**Comparing volume per atom and density of states near the Fermi level in crystals of space group R-3m that contain phosphorus**

This table collects calculated values for 7 crystals of space group R-3m that contain phosphorus. The properties shown are volume per atom and density of states near the Fermi level, and every value comes from rev-vdW-DF2 calculations in Quantum ESPRESSO.

```
crystal  volume per atom (Å³)  DOS within 0.2 eV of the Fermi level (states/eV per atom)
CrPC                    10.91                                                       0.67
NbPC                    13.09                                                       0.51
P                       16.21                                                       0.15
Zn4P3                   16.53                                                       0.48
GeP                     21.70                                                       0.08
Ti2PTe2                 21.81                                                       0.47
SnP                     26.94                                                       0.09
```

There is a tendency in the table: where the volume per atom is larger, the density of states near the Fermi level is usually lower. It is a tendency, not a strict law, so some crystals may not follow it. We can see an exception when we compare Zn4P3 with P. Zn4P3 has the larger volume per atom (16.53 Å³ against 16.21 Å³), and yet its density of states near the Fermi level of 0.48 states/eV per atom is higher than the 0.15 states/eV per atom of P.